For 10 crystals of space group R-3 that contain oxygen we computed the density, lattice parameter c and volume per atom with PBE+D3(BJ) in CP2K 2026.2, and the results are collected in the table.

```
crystal   density (g/cm³)  c (Å)  volume per atom (Å³)
CaZnC2O6              3.4  16.06                 10.92
MgSiO3                3.7  13.65                  9.00
Al2O3                 3.8  13.41                  9.01
MgGeO3                4.8  13.85                 10.09
ZnSiO3                5.1  13.88                  9.18
AlGaO3                5.2  13.33                  9.28
MgSnO3                5.4  14.19                 11.74
ZnSnO3                6.5  14.11                 11.78
GaInO3                6.7  14.24                 11.55
CdSnO3                6.9  15.11                 13.49
```

The density and the volume per atom broadly move together here. Where the density is higher, the volume per atom is mostly larger too. The tendency does not hold for ZnSiO3 and CaZnC2O6. The density of ZnSiO3 is higher, 5.1 g/cm³ compared with 3.4 g/cm³, but its volume per atom, 9.18 Å³, is smaller than that of CaZnC2O6, 10.92 Å³. We use the relation density = mean atomic mass / volume per atom. For masses in u and volumes in Å³, the result times 1.6605 is the density in g/cm³. For the 3 crystals that contain tin, the density averages 6.3 g/cm³, compared with 4.7 g/cm³ for all the others. The density spans the range from 3.4 g/cm³ for CaZnC2O6 to 6.9 g/cm³ for CdSnO3.